Calculations with r2SCAN in VASP give the ionisation energy and electron affinity of 10 films that contain aluminium, collected in the table below. The structures themselves come from an earlier relaxation with PBEsol.

```
crystal            crystal structure                     film  ionisation energy (eV)  electron affinity (eV)
AlP(110)                 zinc blende                    9.7 Å                    6.00                     4.7
AlGa2In2P5(11-20)                R3m                    6.0 Å                    5.60                     4.8
AlGa3As2P2(11-20)                R3m                    9.8 Å                    5.47                     4.4
GaAlSb2(11-20)                  P3m1                    8.7 Å                    5.12                     3.9
AlBN2(010)                    Pmn2_1                   20.2 Å                    4.80                     4.7
AlInSbN(11-20)                  P3m1                    5.8 Å                    4.78                     4.7
AlInB2Sb4(010)                    Cm                   10.1 Å                    4.64                     4.4
ScAlGaN3(010)                   Imm2                    8.7 Å                    4.61                     2.2
AlB2PN2(100)                    Imm2                    8.0 Å                    4.25                     4.2
ScAl2InN4(010)                     –  12 Å, Sc at the surface                    3.67                     2.1
```

By and large, the higher the ionisation energy, the larger the electron affinity. AlGa3As2P2(11-20) and AlInSbN(11-20) go against this tendency. AlGa3As2P2(11-20) has the higher ionisation energy (5.47 eV against 4.78 eV), yet its electron affinity is smaller than that of AlInSbN(11-20): 4.4 eV compared with 4.7 eV. The comparison of GaAlSb2(11-20) with AlInB2Sb4(010) runs against the trend as well. Although GaAlSb2(11-20) has the higher ionisation energy (5.12 eV versus 4.64 eV), the electron affinity of GaAlSb2(11-20), at 3.9 eV, is smaller than the 4.4 eV found for AlInB2Sb4(010). With an ionisation energy of 4.64 eV against 4.61 eV, AlInB2Sb4(010) and ScAlGaN3(010) are close in that respect. Their electron affinities are not, at 4.4 eV and 2.2 eV.